**Point defects in crystals that contain aluminium: distance to the site's neighbours, change in volume per atom and density of states near the Fermi level**

In this example we look at 18 point defects in crystals that contain aluminium. For each of them the table gives the distance to the site's neighbours, change in volume per atom and density of states near the Fermi level, all calculated with HSE06 using the unnamed code.

| crystal | crystal structure | defect | mean distance to neighbours (Å) | change in volume (%) | DOS within 0.4 eV of the Fermi level (states/eV per atom) |
|---|---|---|---|---|---|
| TiAlCu2 | Heusler | Sn-doped, cell of 32 atoms | 2.6924 | 1.485 | 0.35 |
| AlCo | CsCl type | Si-doped, cell of 32 atoms | 2.3823 | -0.676 | 0.34 |
| TiAl3 | I4/mmm | 8.33% Hg | 2.8435 | 2.097 | 0.33 |
| Nb2AlC | P6_3/mmc | 25% Cd | 3.0990 | 2.741 | 0.32 |
| Al2Pt | antifluorite | 12.5% Zn | 2.6127 | 0.354 | 0.32 |
| Al2Cu | I4/mcm | 12.5% Ti | 2.6400 | 2.932 | 0.32 |
| AlRu | CsCl type | 12.5% Gd | 2.8492 | 7.871 | 0.30 |
| AlNi | CsCl type | Sb-doped, cell of 32 atoms | 2.5405 | 2.018 | 0.29 |
| TaAlCo2 | Heusler | Zr-doped, cell of 32 atoms | 2.6287 | 0.939 | 0.27 |
| AlCo2Si2 | P-3m1 | Cd-doped, cell of 45 atoms | 2.4588 | 1.497 | 0.25 |
| Nb2Al3Cu | P6_3/mmc | 8.33% Pd | 2.5054 | 0.274 | 0.24 |
| Al3Ni2 | P-3m1 | Sn-doped, cell of 30 atoms | 2.7411 | 1.530 | 0.21 |
| AlPt | P2_13 | Sn-doped, cell of 32 atoms | 2.8239 | 2.604 | 0.19 |
| Al3Ir | P6_3/mmc | 16.7% Ga | 2.7546 | 0.367 | 0.19 |
| AlPd | P2_13 | Sn-doped, cell of 32 atoms | 2.6847 | 1.666 | 0.18 |
| TaAl3 | I4/mmm | 20% Zr | 2.8559 | 2.078 | 0.18 |
| NbAl3 | I4/mmm | 6.67% In | 2.8835 | 2.021 | 0.13 |
| AlP | NiAs type | 4.17% Si | 2.5803 | 0.619 | 0.12 |

It is worth checking whether the density of states near the Fermi level and the distance to the site's neighbours are related, but in this table there is no clear connection between them. Reading down the column, we find that the density of states near the Fermi level is highest for Sn-doped TiAlCu2, at 0.35 states/eV per atom, and lowest for AlP with 4.17% Si, at 0.12 states/eV per atom.